Computed formation energy and effective electron mass of crystals that contain sulfur

For 14 crystals that contain sulfur, the formation energy and effective electron mass given below were calculated with PBEsol using GPAW 26.7.0. Calculations of this kind do not show whether all of these crystals can be made. Some of them exist only on paper.

| crystal | formation energy (eV/atom) | electron mass (mₑ) |
|---|---|---|
| ZnCu2GeS4 (I-42m) | -0.49 | 0.103 |
| Zn3Cd3SeS5 (Cm) | -0.69 | 0.128 |
| Zn8Cd2TeSeS8 (Pm) | -0.69 | 0.136 |
| Ga2HgS4 (P1) | -0.55 | 0.171 |
| Mg2HgSeS2 (Imm2) | -0.98 | 0.179 |
| Hg3Pb3TeSe2S3 (P31m) | -0.20 | 0.193 |
| Sn4Se5S3 (P1) | -0.29 | 0.201 |
| Mg5Cd3S8 (Cmm2) | -1.13 | 0.220 |
| Rb2Li2SeS (Pmm2) | -1.21 | 0.281 |
| MgS (rock salt) | -1.50 | 0.346 |
| LiGaS2 (P2_1) | -0.99 | 0.362 |
| NaLuS2 (R-3m) | -1.86 | 0.486 |
| KSc2AgS4 (P2/m) | -1.48 | 0.678 |
| BaHfS3 (P3m1) | -1.63 | 0.783 |

Of all entries, BaHfS3 has the largest effective electron mass (0.783 mₑ) and ZnCu2GeS4 has the smallest (0.103 mₑ). A larger effective electron mass tends to go with a lower formation energy in this table. The tendency does not hold for Hg3Pb3TeSe2S3 and Zn3Cd3SeS5. Although Hg3Pb3TeSe2S3 has the larger effective electron mass, 0.193 mₑ compared with 0.128 mₑ, its formation energy of -0.20 eV/atom is higher than the -0.69 eV/atom of Zn3Cd3SeS5. Sn4Se5S3 and Zn8Cd2TeSeS8 form a further exception: Sn4Se5S3 has the larger effective electron mass (0.201 mₑ against 0.136 mₑ), yet its formation energy of -0.29 eV/atom is higher than the -0.69 eV/atom of Zn8Cd2TeSeS8.